Values of elastic constant C33 and formation energy across crystals that contain bismuth

Using CP2K at the LDA level, we calculated the elastic constant C33 and formation energy of 16 crystals that contain bismuth. The table summarizes the results. Whether each of these crystals can actually be made is not addressed by such calculations. Some are known only as hypothetical structures.

```
crystal             C33 (GPa)  formation energy (eV/atom)
ScAlBi2O6 (P-6m2)         242                       -2.29
Ga2InBiO6 (P-3m1)         269                       -1.76
Ca2BiCl (P3m1)             52                       -1.53
BiClO (P4/nmm)             79                       -1.38
ScGeBiTe4 (R3m)            68                       -0.53
GeBi2I2 (R-3m)             38                       -0.32
Bi3SbSe6 (R3m)             58                       -0.30
GeBi2Te2S2 (R3m)           54                       -0.25
GeBi2Se4 (R3m)             52                       -0.25
In2CuBiSe2 (I-4m2)         65                       -0.20
Al3BiSbAs (P3m1)          114                       -0.18
BiAsTe2S (R3m)             43                       -0.18
Al4Bi2SbAs (P-42m)         85                       -0.14
GeBi2Te2Se2 (R-3m)         74                       -0.02
AlIn2Bi3 (P3m1)            76                        0.02
Mg2Bi (P6/mmm)             45                        0.02
```

At the extremes of elastic constant C33 lie Ga2InBiO6, with 269 GPa, and GeBi2I2, with 38 GPa. No consistent trend connects the elastic constant C33 with the formation energy here. Averaged over the 3 crystals that contain oxygen, the elastic constant C33 is 197 GPa. The remaining crystals average 63 GPa.